The table lists the formation energy, density and volume per atom of 10 crystals of two elements, which we calculate with PW91 in VASP.

| crystal | structure | formation energy (eV/atom) | density (g/cm³) | volume per atom (Å³) |
|---|---|---|---|---|
| ScN | rock salt | −1.97 | 4.25 | 11.508 |
| OsO2 | rutile | −0.98 | 11.18 | 11.003 |
| TiSe | CsCl type | −0.86 | 6.38 | 16.510 |
| ZnPt3 | Cu3Au type | −0.31 | 17.67 | 15.284 |
| Ni2As | P-62m | −0.23 | 8.38 | 12.700 |
| Nb3Al | Pm-3n | −0.19 | 7.24 | 17.526 |
| Bi5Sb3 | R3m | 0.00 | 8.32 | 35.201 |
| SiGe | R-3m | 0.03 | 3.78 | 22.118 |
| CuMo | R-3m | 0.33 | 9.29 | 14.248 |
| Si2Sn | P6/mmm | 0.45 | 4.70 | 20.611 |

Crystals with a larger volume per atom mostly have a higher formation energy as well. Nb3Al and CuMo run against this tendency: Nb3Al has the larger volume per atom of the two (17.526 Å³ against 14.248 Å³), yet its formation energy, −0.19 eV/atom, is lower than that of CuMo, 0.33 eV/atom. The formation energy ranges from −1.97 eV/atom for ScN to 0.45 eV/atom for Si2Sn.